Elastic constant C44, elastic constant C33 and effective hole mass of crystals of three elements

Below, the table shows the elastic constant C44, elastic constant C33 and effective hole mass of 10 crystals of three elements, as we calculate them with PBE in ABINIT.

| crystal | C44 (GPa) | C33 (GPa) | hole mass (mₑ) |
|---|---|---|---|
| Al5GaN6 (P31m) | 106.9 | 363 | 0.689 |
| Ag2ClF (P4/mmm) | 2.8 | 88 | 0.686 |
| Zn3Te2S (I-4m2) | 30.3 | 67 | 0.209 |
| ZnBeS2 (P-4m2) | 58.4 | 127 | 0.450 |
| BaMgS2 (R-3m) | 30.3 | 99 | 0.461 |
| Na3I2Cl (P-3m1) | 10.8 | 28 | 0.862 |
| ScInN2 (R-3m) | 76.0 | 339 | 0.427 |
| Li2PdH4 (I4/mmm) | 2.1 | 64 | 1.280 |
| Al4AsP3 (P-4m2) | 58.3 | 119 | 0.335 |
| Al4AsP3 (R3m) | 40.0 | 157 | 0.339 |

Al5GaN6 has the highest elastic constant C44 in the table (106.9 GPa), and Li2PdH4 has the lowest elastic constant C44 (2.1 GPa). As a rule, the table shows a higher elastic constant C33 for crystals whose elastic constant C44 is higher. The trend breaks for Zn3Te2S and Ag2ClF. Although the elastic constant C44 of Zn3Te2S is higher (30.3 GPa, compared with 2.8 GPa for Ag2ClF), the elastic constant C33 of Zn3Te2S is lower (67 GPa, compared with 88 GPa). For the elastic constant C44, we find a mean of 68.4 GPa among the 3 crystals that contain aluminium and a mean of 30.1 GPa among the others.